### Crystals of space group P4/mmm: formation energy, maximum zone-centre phonon frequency without LO shift and minimum optical phonon frequency

Using GPAW and PBE, I worked out the formation energy, maximum zone-centre phonon frequency without LO shift and minimum optical phonon frequency of 8 crystals of space group P4/mmm. The results are gathered in the table.

\begin{tabular}{lrrr}
\hline
crystal & formation energy (eV/atom) & max. phonon at Γ, no LO shift (cm⁻¹) & min. optical phonon at Γ (cm⁻¹) \\
\hline
Ca2TiSnO6 & -2.553 & 816.7 & -210 \\
AlGaBi2 & 0.182 & 130.7 & -50 \\
SnPb3Te3Se & -0.395 & 111.2 & -49 \\
Li2SnPb & -0.304 & 278.8 & 19 \\
Ga2Cu & 0.017 & 221.1 & 41 \\
Al2CuIr & -0.555 & 378.7 & 114 \\
MnGa & -0.125 & 257.8 & 182 \\
HfNbC2 & -0.806 & 628.9 & 186 \\
\hline
\end{tabular}

The maximum zone-centre phonon frequency without LO shift and the formation energy largely move against each other: the higher the one, the lower the other, as a rule. Ga2Cu and SnPb3Te3Se break the pattern. With 221.1 cm⁻¹, Ga2Cu has the higher maximum zone-centre phonon frequency without LO shift (against 111.2 cm⁻¹ for SnPb3Te3Se), while its formation energy of 0.017 eV/atom is higher than the −0.395 eV/atom of SnPb3Te3Se.

Where the table shows a negative phonon frequency, the value is in fact imaginary, which signals that the structure cannot remain stable in this form.